### Crystals that contain magnesium: mean nearest-neighbour distance, band gap and density

Table entries give the mean nearest-neighbour distance, band gap and density for 10 crystals that contain magnesium. These values come from PBEsol calculations carried out in SIESTA. The mean atomic mass requires no calculation of the crystal. It is fixed by the composition.

| crystal | mean atomic mass (u) | mean nearest-neighbour distance (Å) | band gap (eV) | density (g/cm³) |
|---|---|---|---|---|
| Mg2FeH6 (Fm-3m) | 12.3 | 1.7050 | 1.736 | 2.9 |
| MgZnO2 (Pc) | 30.4 | 1.9719 | 1.927 | 4.2 |
| Mg2Ni3N (R-3m) | 39.8 | 2.3083 | 0.000 | 5.8 |
| Mg2Zn3SeS4 (R3m) | 45.2 | 2.3843 | 1.846 | 3.5 |
| Mg3ZnSe4 (Cmmm) | 56.8 | 2.7099 | 0.524 | 4.6 |
| SrMg2As2 (P-3m1) | 57.2 | 2.7858 | 1.387 | 3.8 |
| Mg3HgTe2Se2 (Pmmm) | 85.8 | 2.8547 | 0.000 | 5.9 |
| Li2MgPb (P6_3/mmc) | 61.3 | 2.8560 | 0.000 | 4.5 |
| MgAl3 (P6_3/mmc) | 26.3 | 2.8661 | 0.000 | 2.5 |
| Mg3Al (P6_3/mmc) | 25.0 | 3.0557 | 0.000 | 2.0 |

The mean nearest-neighbour distance ranges from 1.7050 Å for Mg2FeH6 to 3.0557 Å for Mg3Al. In general, the band gap falls as the mean nearest-neighbour distance rises, though not in every case. SrMg2As2 and Mg2Ni3N run against this tendency. SrMg2As2 has the larger mean nearest-neighbour distance (2.7858 Å against 2.3083 Å), yet its band gap is larger (1.387 eV against 0.000 eV).